Calculated Poisson's ratio and longitudinal speed of sound of crystals that contain oxygen

Calculated values (CHGNet 0.3.0, the chgnet package) of the Poisson's ratio and longitudinal speed of sound for 11 crystals that contain oxygen follow. The formula alone determines the mean atomic mass given in the table.

```
crystal      structure  mean atomic mass (u)  Poisson's ratio  longitudinal speed of sound (km/s)
Hf2TiMoO8           P2                    52             0.40                               5.362
Fe2RuBiO6           R3                    52             0.36                               4.380
ZrHfMo2O8         C222                    49             0.39                               5.256
TaNbVMoO8         Cmm2                    46             0.36                               5.713
TaNb2VO8           P-1                    45             0.37                               5.840
MnIn2FeO6        P-6m2                    44             0.34                               5.875
V3GeS4O          P-6m2                    41             0.33                               5.741
HfV3O8            P2/m                    38             0.35                               6.949
Ga2O3             R-3c                    37             0.37                               6.452
TiZnNi3SiO8        R3m                    32             0.35                               6.199
Mg2NbO3          P-3m1                    32             0.41                               6.969
```

Of all entries, Mg2NbO3 has the highest longitudinal speed of sound, at 6.969 km/s, and Fe2RuBiO6 the lowest, at 4.380 km/s. The tendency is clear but not strict: a higher mean atomic mass usually means a lower longitudinal speed of sound. HfV3O8 goes against this: its mean atomic mass is higher than that of TiZnNi3SiO8 (38 u against 32 u), yet its longitudinal speed of sound is higher (6.949 km/s against 6.199 km/s).